### Calculated formation energy and maximum atomic spin moment of crystals that contain oxygen

We calculated the formation energy and maximum atomic spin moment of 13 crystals that contain oxygen with PBE+U, using VASP 6.6.1, and the results are collected in the following table. Only the mean atomic mass is taken directly from the formula rather than from the calculations.

```
crystal	structure	formation energy (eV/atom)	mean atomic mass (u)	max. spin moment of an atom (μB)
Mn2Pb4Bi2O13	Imm2	-1.535	75	3.23
Ta2CoPb3O9	Cmm2	-2.322	79	2.68
LiCrCO4	Pnma	-2.178	19	2.99
MnSb2O6	P321	-1.974	44	4.63
V6SnPb2O18	R3m	-2.180	42	0.00
Sr4LaMn5O13	Pm	-2.669	42	3.87
Sc3NiO6	Cmc2_1	-3.105	29	2.03
CsMnPO4	Pnma	-2.595	40	4.59
Li2Fe4OF8	Cc	-2.559	27	3.77
Li4VCrO6	C2/c	-2.410	19	2.89
Ba2SrVO5	I4/mcm	-2.886	55	0.95
V2InTlO8	P-1	-1.996	46	0.00
MgNiSiO4	Pnma	-2.669	25	1.80
```

Within this set, the formation energy does not vary in any consistent way with the maximum atomic spin moment. The mean maximum atomic spin moment is 0.96 μB for the 4 crystals that contain vanadium and 3.29 μB for the rest of the set.